## Results for films with (100) faces: ionisation energy, surface energy and minimum direct gap

The table lists the ionisation energy, surface energy and minimum direct gap of 16 films with (100) faces, calculated with PBE in GPAW 26.7.0.

\begin{tabular}{lrrrrr}
\hline
crystal & crystal structure & film & ionisation energy (eV) & surface energy (J/m²) & minimum direct gap (eV) \\
\hline
MgF2(100) & rutile & 11.7 Å & 9.500 & 0.644 & 6.55 \\
KAlF4(100) & I-4m2 & 11.0 Å & 8.820 & 0.162 & 6.18 \\
RbAlF4(100) & P4/mbm & 5.2 Å & 7.418 & 0.334 & 5.78 \\
MgTiO3(100) & C2/m & 6.3 Å & 7.565 & 0.227 & 4.23 \\
ZrSiO4(100) & I-4m2 & 3.8 Å & 7.291 & 0.597 & 3.99 \\
MgZnO2(100) & C2/m & 12.9 Å & 5.220 & 0.740 & 2.31 \\
TiSnPb2O6(100) & I4/m & 8.5 Å & 5.832 & 0.802 & 1.93 \\
LiBeP(100) & P4/nmm & 9.0 Å & 4.441 & 0.721 & 1.60 \\
Y2Si3N4O3(100) & P-42\_1m & 7.6 Å & 4.344 & 2.346 & 1.46 \\
ZnCd2Te3(100) & I-4m2 & 9.1 Å & 5.252 & 0.209 & 1.44 \\
Al4InSb5(100) & Imm2 & 4.5 Å & 5.084 & 0.419 & 1.40 \\
Al5As2P3(100) & Imm2 & 7.9 Å & 5.481 & 0.840 & 1.40 \\
Al2AsP(100) & P-4m2 & 9.9 Å & 5.441 & 0.798 & 1.17 \\
GaAlAs2(100) & P-4m2 & 6.1 Å & 5.180 & 0.679 & 0.74 \\
Si2C(100) & Imm2 & 6.5 Å & 5.183 & 1.564 & 0.54 \\
In2SbAs(100) & Pmn2\_1 & 6.8 Å & 4.766 & 0.417 & 0.45 \\
\hline
\end{tabular}

- In this table, minimum direct gap and ionisation energy tend to rise together.
- Against this tendency, LiBeP(100) combines a larger minimum direct gap than Al2AsP(100) (1.60 eV against 1.17 eV) with an ionisation energy that is lower (4.441 eV against 5.441 eV).
- For the 3 crystals that contain fluorine, the mean ionisation energy comes to 8.579 eV. The remaining crystals average 5.468 eV.
- The highest ionisation energy in the table belongs to MgF2(100) (9.500 eV), the lowest to Y2Si3N4O3(100) (4.344 eV).